Calculations with PBEsol in GPAW give the mean nearest-neighbour distance and net spin moment per atom of the 13 sheets that contain chromium shown in the table.

```
crystal     mean nearest-neighbour distance (Å)  net moment per atom (μB)
Cr2GeSnTe6                                2.656                      0.60
CrGaS2I2                                  2.506                      0.50
CrGaBr6                                   2.488                      0.38
CrAsSe4                                   2.471                      0.34
CrGaS2Br2                                 2.435                      0.50
CrBiS4                                    2.398                      0.34
CrGaS2Cl2                                 2.377                      0.50
NbCrSeS3                                  2.375                      0.39
CrSeS                                     2.356                      0.71
Cr3CoS4Br4                                2.347                      0.75
Cr2BrCl5                                  2.343                      0.75
Cr2SBr2O                                  2.268                      1.00
Cr2Cl3F3                                  2.087                      0.75
```

Cr2Cl3F3 has the smallest mean nearest-neighbour distance (2.087 Å), and Cr2GeSnTe6 the largest (2.656 Å). Crystals with a larger net spin moment per atom generally have a smaller mean nearest-neighbour distance. Although the net spin moment per atom of Cr2GeSnTe6 is larger than that of CrBiS4 (0.60 μB against 0.34 μB), its mean nearest-neighbour distance is larger (2.656 Å against 2.398 Å).